For 17 sheets that contain bromine I ran PBE+D3(BJ) calculations in VASP. The table gives the resulting mean nearest-neighbour distance and density of states near the Fermi level.

```
crystal                          form  mean nearest-neighbour distance (Å)  DOS within 0.2 eV of the Fermi level (states/eV per atom)
LaBr2                        3 layers                               3.0346                                                       1.47
AuBiAsBr                     2 layers                               2.8045                                                       0.16
Hg2PBr                       2 layers                               2.5787                                                       0.12
ZrHfAs2Br2                   2 layers                               2.6743                                                       0.24
PtBrCl                   single layer                               2.5587                                                       2.10
YCBr                         2 layers                               2.1751                                                       0.27
MgCuBr3Cl                    2 layers                               2.4901                                                       0.39
TaPtAs2Br2               single layer                               2.5918                                                       0.49
TaAsBr                   single layer                               2.6123                                                       1.04
Ni2PBr2Cl                single layer                               2.3433                                                       0.38
Y2C2IBr                  single layer                               2.2110                                                       0.28
VAsBr                    single layer                               2.5107                                                       0.98
LaZrBr2                  single layer                               2.9165                                                       1.15
Bi2Sb2As3Br3                 2 layers                               2.7153                                                       0.24
TiBr3                        2 layers                               2.5427                                                       0.73
ZrTiBr2          parallel, Br over Ti                               2.6858                                                       0.60
NbBrN         turned 180°, Br over Br                               2.2780                                                       1.26
```

PtBrCl has the highest density of states near the Fermi level in the table, 2.10 states/eV per atom. Hg2PBr has the lowest, 0.12 states/eV per atom. Sorting by mean nearest-neighbour distance gives no clear order in the density of states near the Fermi level. The mean nearest-neighbour distance hardly differs between Hg2PBr (2.5787 Å) and TaAsBr (2.6123 Å). The density of states near the Fermi level does: 0.12 states/eV per atom against 1.04 states/eV per atom.